## Computed values for crystals of space group Pmmm: density, volume per atom and formation energy

Here is what I got for 10 crystals of space group Pmmm. The table lists their density, volume per atom and formation energy, all calculated with PBEsol in VASP.

| crystal | density (g/cm³) | volume per atom (Å³) | formation energy (eV/atom) |
|---|---|---|---|
| PtRu3 | 15.1 | 13.732 | 0.047 |
| Nb2Ni5Pd5 | 10.6 | 13.227 | −0.245 |
| V2Ni5Pd5 | 10.3 | 12.490 | −0.160 |
| Hf2TaNbSi4 | 9.5 | 16.159 | −0.437 |
| Cd2Hg2Te3Se | 8.7 | 26.070 | −0.172 |
| In3AuP4 | 6.8 | 20.295 | 0.216 |
| TiAlCoCu | 6.5 | 12.657 | −0.343 |
| TiMoB4 | 6.1 | 8.470 | −0.765 |
| ZrNb3O8 | 5.8 | 11.967 | −2.813 |
| Ba2AuSbS4 | 5.4 | 27.787 | −0.950 |

I get the highest formation energy for In3AuP4, 0.216 eV/atom, and the lowest formation energy for ZrNb3O8, −2.813 eV/atom. The formation energy and the density follow each other fairly well: a higher formation energy mostly means a higher density, with some exceptions. I'd point to In3AuP4 and Nb2Ni5Pd5 as one exception. The formation energy is 0.216 eV/atom for In3AuP4 and −0.245 eV/atom for Nb2Ni5Pd5, while the density is 6.8 g/cm³ for In3AuP4 and 10.6 g/cm³ for Nb2Ni5Pd5, so the density of In3AuP4 is lower despite its higher formation energy. The 3 crystals that contain niobium have a mean formation energy of −1.165 eV/atom, the others one of −0.304 eV/atom.